The table below gives the effective hole mass, elastic constant C13, longitudinal speed of sound and Debye temperature of 10 crystals that contain oxygen, which I calculated with PBE in SIESTA.

```
crystal	hole mass (mₑ)	C13 (GPa)	longitudinal speed of sound (km/s)	elastic Debye temperature (K)
CsAu3O2 (P-3m1)	0.600	7.7	1.62	89.96
LiBiO3 (R-3)	3.394	15.5	3.61	255.85
Sr4Sb2O (I4/mmm)	0.260	21.3	4.14	258.55
BaO2 (I4/mmm)	3.047	32.9	4.51	317.33
NaLiNb2O4 (P-3m1)	0.673	38.9	7.05	630.02
SrPbO2 (P4/mmm)	0.131	49.0	4.50	321.08
ZrCdO3 (R32)	1.592	88.9	5.56	356.54
ScInO3 (R3c)	1.688	103.9	6.74	499.20
HfZnO3 (R3c)	2.362	130.8	6.06	464.98
HfSi2SnO8 (I-4m2)	2.246	136.2	7.27	580.03
```

The elastic constant C13 ranges from 7.7 GPa for CsAu3O2 to 136.2 GPa for HfSi2SnO8. Crystals with a higher longitudinal speed of sound mostly have a higher elastic constant C13 as well. NaLiNb2O4 and ZrCdO3 go against this: NaLiNb2O4 has the higher longitudinal speed of sound of the two (7.05 km/s against 5.56 km/s), yet its elastic constant C13 is lower (38.9 GPa against 88.9 GPa).